For 7 crystals that contain ruthenium, the density of states near the Fermi level, mean nearest-neighbour distance and density were calculated with SCAN using GPAW 26.7.0, and the results are collected in the following table. The mean atomic mass given in the table is not a calculated result but follows directly from the chemical formula.

```
crystal       structure  DOS within 0.2 eV of the Fermi level (states/eV per atom)  mean nearest-neighbour distance (Å)  density (g/cm³)  mean atomic mass (u)
Al2Ru      antifluorite                                                       0.38                                 2.51             5.29                  51.7
Sr2HfRuO6          I4/m                                                       0.27                                 2.12             7.13                  55.1
Al2CoRu          I4/mmm                                                       0.32                                 2.51             7.26                  53.5
AlRu          CsCl type                                                       0.74                                 2.57             8.10                  64.0
VRuGe             P-6m2                                                       0.65                                 2.52             9.00                  74.9
NbRuGe            P-6m2                                                       0.45                                 2.59             9.74                  88.9
TaRuGe            P-6m2                                                       0.45                                 2.58            13.07                 118.2
```

The two ends of the range in density of states near the Fermi level are marked by AlRu, with 0.74 states/eV per atom, and by Sr2HfRuO6, with 0.27 states/eV per atom. Sorting the crystals by mean nearest-neighbour distance reveals a general tendency for the density of states near the Fermi level to be higher where the mean nearest-neighbour distance is larger.

A counterexample is provided by NbRuGe, whose mean nearest-neighbour distance of 2.59 Å is larger than the 2.57 Å of AlRu, while its density of states near the Fermi level of 0.45 states/eV per atom is lower than that of AlRu, which is 0.74 states/eV per atom. Although the mean nearest-neighbour distance of AlRu (2.57 Å) is close to that of TaRuGe (2.58 Å), the density of states near the Fermi level is 0.74 states/eV per atom for the one and 0.45 states/eV per atom for the other.